Computed values: band gap and density of crystals that contain fluorine

The table lists the band gap and density of 11 crystals that contain fluorine. All values were calculated with r2SCAN in VASP.

| crystal | band gap (eV) | density (g/cm³) |
|---|---|---|
| CsBr2F (P4/mmm) | 2.136 | 3.9 |
| K3SiF7 (P4/mbm) | 7.149 | 2.9 |
| NiF2 (P4_2/mnm) | 2.992 | 4.9 |
| ZrNbF6 (Fm-3m) | 0.000 | 3.4 |
| InH2F (P4/mmm) | 0.000 | 3.7 |
| Rb2TiF6 (P-3m1) | 5.480 | 3.9 |
| Zr4H3F (I-42m) | 0.000 | 5.8 |
| Cs2PtF6 (P-3m1) | 3.121 | 5.7 |
| AuF (I4_1/amd) | 0.707 | 9.3 |
| CsRbZrF6 (P3m1) | 7.593 | 4.2 |
| ZrF2 (I4/mmm) | 0.000 | 5.6 |

Knowing the band gap of a crystal in this table says little about its density.